# Calculated electron affinity and minimum direct gap for films that contain arsenic

Below are the electron affinity and minimum direct gap of 6 films that contain arsenic. None of these numbers are measured. They come from PBEsol calculations done in PySCF 2.15.1. The atomic positions and cell shapes were taken from a prior r2SCAN relaxation.

```json
[
  {"crystal": "Al2BAsP2(100)", "crystal structure": "I-4m2", "film": "3.6 Å", "electron affinity (eV)": 3.6, "minimum direct gap (eV)": 1.6},
  {"crystal": "AlAs(001)", "crystal structure": "Pa-3", "film": "3.5 Å", "electron affinity (eV)": 3.7, "minimum direct gap (eV)": 2.1},
  {"crystal": "In5Sb3As2(11-20)", "crystal structure": "R3m", "film": "9.0 Å", "electron affinity (eV)": 3.9, "minimum direct gap (eV)": 0.7},
  {"crystal": "In3SbAsP(100)", "crystal structure": "Imm2", "film": "8.9 Å", "electron affinity (eV)": 4.1, "minimum direct gap (eV)": 0.6},
  {"crystal": "In2AgAsSe2(100)", "crystal structure": "I-4m2", "film": "4.3 Å", "electron affinity (eV)": 4.4, "minimum direct gap (eV)": 0.3},
  {"crystal": "AlIn2Sb2As(010)", "crystal structure": "Imm2", "film": "6.6 Å", "electron affinity (eV)": 4.6, "minimum direct gap (eV)": 0.5}
]
```

AlIn2Sb2As(010) has the largest electron affinity, at 4.6 eV, while Al2BAsP2(100) has the smallest, at 3.6 eV. If you compare electron affinities and minimum direct gaps, the crystals with the larger electron affinities mostly have the smaller minimum direct gaps. AlAs(001) goes against this. Its electron affinity is larger than that of Al2BAsP2(100) (3.7 eV against 3.6 eV), yet its minimum direct gap is larger (2.1 eV against 1.6 eV).